This section reports density of states near the Fermi level and work function of 11 films with (10-10) faces that contain tin, computed with PBEsol in GPAW.

\begin{tabular}{lrrrr}
\hline
crystal & crystal structure & film & DOS within 0.2 eV of the Fermi level (states/eV per atom) & work function (eV) \\
\hline
CdAuSn2(10-10) & P-3m1 & 3.9 Å & 0.5 & 4.392 \\
Al4Ga5Sn(10-10) & – & 8 Å, Sn at the surface & 0.4 & 4.063 \\
PtSn(10-10) & NiAs type & 14.3 Å & 0.4 & 4.379 \\
Ge3Sn3H2(10-10) & – & 11 Å, H-capped, H at the surface & 0.0 & 4.321 \\
GaCdNiSn(10-10) & – & 7 Å, Ga at the surface & 0.4 & 4.129 \\
Au2PdSn(10-10) & – & 8 Å, Pd at the surface & 0.4 & 5.181 \\
InPt2Sn(10-10) & – & 7 Å, In at the surface & 0.4 & 4.032 \\
Al2NiCu2Sn(10-10) & – & 7 Å, Sn at the surface & 0.3 & 4.417 \\
AuSn(10-10) & NiAs type & 11.3 Å & 0.5 & 4.352 \\
IrSn(10-10) & NiAs type & 10.4 Å & 0.5 & 4.494 \\
CuSn(10-10) & – & 7 Å, Sn at the surface & 0.5 & 4.263 \\
\hline
\end{tabular}

In these data the work function is not a useful indicator of the density of states near the Fermi level. The 3 crystals that contain gold have a mean work function of 4.642 eV. For the others the mean is 4.262 eV.

With almost equal work functions, 4.321 eV for Ge3Sn3H2(10-10) and 4.352 eV for AuSn(10-10), the two crystals differ clearly in density of states near the Fermi level, at 0.0 states/eV per atom and 0.5 states/eV per atom. At the upper end of the work function range is Au2PdSn(10-10) with 5.181 eV. At the lower end is InPt2Sn(10-10) with 4.032 eV.